**Table: minimum direct gaps for crystals that contain sulfur**

The following 9 crystals that contain sulfur were calculated with rVV10. The program was Quantum ESPRESSO 7.5. The table shows their minimum direct gaps. The crystal structures were relaxed beforehand, with PBEsol. A note on the mass column. No calculation is needed for it. It comes from the chemical formula alone.

| crystal | structure | mean atomic mass (u) | minimum direct gap (eV) |
|---|---|---|---|
| MgS | wurtzite | 28 | 3.32 |
| LiBePS4 | I-4 | 25 | 2.93 |
| Al2S3 | R-3c | 30 | 2.80 |
| Al2CS | R3m | 25 | 1.85 |
| MgZn2CdS4 | P3m1 | 49 | 1.72 |
| LaCuS2 | P2_1/c | 67 | 1.26 |
| Cd2SeS | P3m1 | 84 | 0.53 |
| Ge4SnTeS4 | R3m | 67 | 0.25 |
| SnPb4TeS4 | R3m | 120 | 0.18 |

Now compare mean atomic mass and minimum direct gap. Crystals with a higher mean atomic mass mostly have a smaller minimum direct gap. This is a tendency, not a strict rule. Here is a case that breaks the rule. MgS has a mean atomic mass of 28 u, Al2CS one of 25 u. So the mean atomic mass is higher for MgS. Its minimum direct gap is 3.32 eV, though, and that is larger than 1.85 eV for Al2CS.